Mean nearest-neighbour distance, density, minimum optical phonon frequency and maximum zone-centre phonon frequency without LO shift for crystals of space group P3m1

This page gathers mean nearest-neighbour distance, density, minimum optical phonon frequency and maximum zone-centre phonon frequency without LO shift for 19 crystals of space group P3m1. None of these numbers are measured. They come from MACE-MPA-0+D3(BJ) calculations run in MACE.

```
crystal      mean nearest-neighbour distance (Å)  density (g/cm³)  min. optical phonon at Γ (cm⁻¹)  max. phonon at Γ, no LO shift (cm⁻¹)
Ga2BiN3                                    2.050            7.814                               24                                665.45
HfSiC2                                     1.980            7.360                              -27                                739.64
La2LuYO6                                   2.298            7.238                               56                                578.43
Mo2TeSe3                                   2.569            7.216                               21                                329.27
Zn3Hg3Te5O                                 2.583            6.866                             -228                                461.15
Zn3Hg3Te5Se                                2.676            6.794                               18                                179.68
ZrHf2Se5S                                  2.645            6.779                               18                                302.97
Zn3Hg3Te5S                                 2.654            6.694                               17                                258.24
La5AlO9                                    2.305            6.393                             -235                                661.09
La2YScO6                                   2.286            5.960                               46                                586.74
MgZnCd2O4                                  2.051            5.530                               33                                560.63
AlGa2N3                                    1.916            5.210                              111                                757.61
Zn5HgS6                                    2.346            4.872                               27                                336.01
SiGe2PbO8                                  1.710            3.063                             -170                               1089.30
HfSi2SnO8                                  1.739            2.987                             -213                               1096.92
Al2PN                                      2.034            2.770                               58                                722.13
SiGe2SnO8                                  1.696            2.643                             -162                               1106.18
ZrSi2SnO8                                  1.746            2.422                             -216                               1097.42
Si3CO8                                     1.507            2.038                             -210                               1343.20
```

On the whole, a higher maximum zone-centre phonon frequency without LO shift goes with a smaller mean nearest-neighbour distance in this table. Expect some exceptions. An example that breaks the pattern: La5AlO9 (maximum zone-centre phonon frequency without LO shift 661.09 cm⁻¹, mean nearest-neighbour distance 2.305 Å) and MgZnCd2O4 (maximum zone-centre phonon frequency without LO shift 560.63 cm⁻¹, mean nearest-neighbour distance 2.051 Å). Although the maximum zone-centre phonon frequency without LO shift of La5AlO9 is higher, its mean nearest-neighbour distance is larger. Among these crystals, Si3CO8 has the highest maximum zone-centre phonon frequency without LO shift (1343.20 cm⁻¹) and Zn3Hg3Te5Se the lowest (179.68 cm⁻¹). In the table below, a negative phonon frequency stands for an imaginary one. An imaginary frequency means the structure is not stable in this form. Whether all of these crystals can be made is not something these calculations answer. Some of them exist only on paper so far.